# A table of volume per atom and degree of spin polarisation near the Fermi level for crystals of space group Fm-3m

For 8 crystals of space group Fm-3m, we calculated the volume per atom and degree of spin polarisation near the Fermi level using r2SCAN as implemented in the unnamed code, and the results are collected here.

| crystal | volume per atom (Å³) | degree of spin polarisation (%) |
|---|---|---|
| Ni7Cu | 10.606 | 75.6 |
| MnFeCo6 | 11.313 | 59.0 |
| Sr2MgReO6 | 12.251 | 99.4 |
| Sr2MnMoO6 | 12.454 | 9.1 |
| Ba2RuSnO6 | 13.559 | 93.5 |
| Ti3Sn | 17.942 | 27.4 |
| CeTl3F6 | 22.964 | 69.3 |
| Tl2OsBr6 | 30.394 | 100.0 |

We find no clear connection between the volume per atom and the degree of spin polarisation near the Fermi level in this set. In this set, the volume per atom spans 10.606 Å³ (Ni7Cu) to 30.394 Å³ (Tl2OsBr6). The mean volume per atom comes to 12.755 Å³ across the 3 crystals that contain oxygen, and to 18.644 Å³ across the others. Sr2MgReO6 and Sr2MnMoO6 have nearly the same volume per atom (12.251 Å³ and 12.454 Å³) but clearly different degrees of spin polarisation near the Fermi level (99.4 % and 9.1 %).